Calculated with MACE-MPA-0+D3(BJ) in MACE 0.3.16, the mean nearest-neighbour distance, density and formation energy of 10 crystals that contain gallium are collected in the table below. The column of mean atomic mass needs no calculation, since it follows from the formula.

```json
[
  {"crystal": "GaCuI4 (P2/m)", "mean atomic mass (u)": 107, "mean nearest-neighbour distance (Å)": 2.7854, "density (g/cm³)": 5.855, "formation energy (eV/atom)": -0.58},
  {"crystal": "GaIn3As4 (Pm)", "mean atomic mass (u)": 89, "mean nearest-neighbour distance (Å)": 2.5634, "density (g/cm³)": 5.421, "formation energy (eV/atom)": -0.21},
  {"crystal": "Ga5Sb2As3 (R3m)", "mean atomic mass (u)": 82, "mean nearest-neighbour distance (Å)": 2.4931, "density (g/cm³)": 5.400, "formation energy (eV/atom)": -0.20},
  {"crystal": "GaInS2 (C2/m)", "mean atomic mass (u)": 62, "mean nearest-neighbour distance (Å)": 2.3977, "density (g/cm³)": 4.170, "formation energy (eV/atom)": -0.65},
  {"crystal": "Ga2AsP (R3m)", "mean atomic mass (u)": 61, "mean nearest-neighbour distance (Å)": 2.3825, "density (g/cm³)": 4.736, "formation energy (eV/atom)": -0.36},
  {"crystal": "Ga2InN3 (Imm2)", "mean atomic mass (u)": 49, "mean nearest-neighbour distance (Å)": 1.9782, "density (g/cm³)": 6.479, "formation energy (eV/atom)": -0.41},
  {"crystal": "YAlGaN3 (Cm)", "mean atomic mass (u)": 38, "mean nearest-neighbour distance (Å)": 1.9645, "density (g/cm³)": 4.943, "formation energy (eV/atom)": -1.26},
  {"crystal": "ScAlGa2O6 (Cm)", "mean atomic mass (u)": 31, "mean nearest-neighbour distance (Å)": 1.9057, "density (g/cm³)": 4.943, "formation energy (eV/atom)": -2.70},
  {"crystal": "LuAl2GaO6 (Cm)", "mean atomic mass (u)": 39, "mean nearest-neighbour distance (Å)": 1.8317, "density (g/cm³)": 5.852, "formation energy (eV/atom)": -3.06},
  {"crystal": "Ga3BN4 (P-43m)", "mean atomic mass (u)": 35, "mean nearest-neighbour distance (Å)": 1.7407, "density (g/cm³)": 5.910, "formation energy (eV/atom)": -0.64}
]
```

Among these crystals, Ga5Sb2As3 has the highest formation energy, at -0.20 eV/atom, while LuAl2GaO6 has the lowest, at -3.06 eV/atom. The formation energy and the mean atomic mass tend to rise together: crystals with a higher formation energy mostly show a higher mean atomic mass. Compare Ga5Sb2As3 and GaCuI4. Although the formation energy of Ga5Sb2As3 is higher (-0.20 eV/atom against -0.58 eV/atom), its mean atomic mass (82 u) is lower than the 107 u of GaCuI4. Averaged over the 3 crystals that contain aluminium, the formation energy comes to -2.34 eV/atom. For the others the mean is -0.44 eV/atom.